The chgnet package calculations at the CHGNet 0.3.0 level provide the density and volume per atom listed here for 10 crystals of space group R-3m. No calculation is involved in the mean atomic mass, which is taken from the formula.

```
crystal,density (g/cm³),mean atomic mass (u),volume per atom (Å³)
CoPtO2,11.1,72,10.7
NiCu,9.1,61,11.2
Fe3Co2,8.3,57,11.4
Sc3In2N5,6.0,43,12.1
Al3Ni,4.0,35,14.4
AlAg,6.5,67,17.1
Ca2BrN,3.5,44,20.8
Zr3HfSe8,6.3,90,23.8
Sr2BrN,4.5,67,25.0
Ba2BrN,5.0,92,30.3
```

With 30.3 Å³, Ba2BrN has the largest volume per atom listed, while CoPtO2 has the smallest at 10.7 Å³. In most cases, the crystals whose density is higher have a smaller volume per atom. Compared with Al3Ni, Zr3HfSe8 has the higher density (6.3 g/cm³ against 4.0 g/cm³), yet its volume per atom, at 23.8 Å³ against 14.4 Å³, is larger. The higher density of Zr3HfSe8 compared with Al3Ni, despite its larger volume per atom, follows from its heavier atoms: the mean atomic mass is 90 u for Zr3HfSe8 and 35 u for Al3Ni. Density being mean atomic mass over volume per atom, the heavier atoms outweigh the extra room. Volume per atom rises at each step along Ca2BrN 20.8 Å³, Sr2BrN 25.0 Å³, Ba2BrN 30.3 Å³, where one element moves down its group.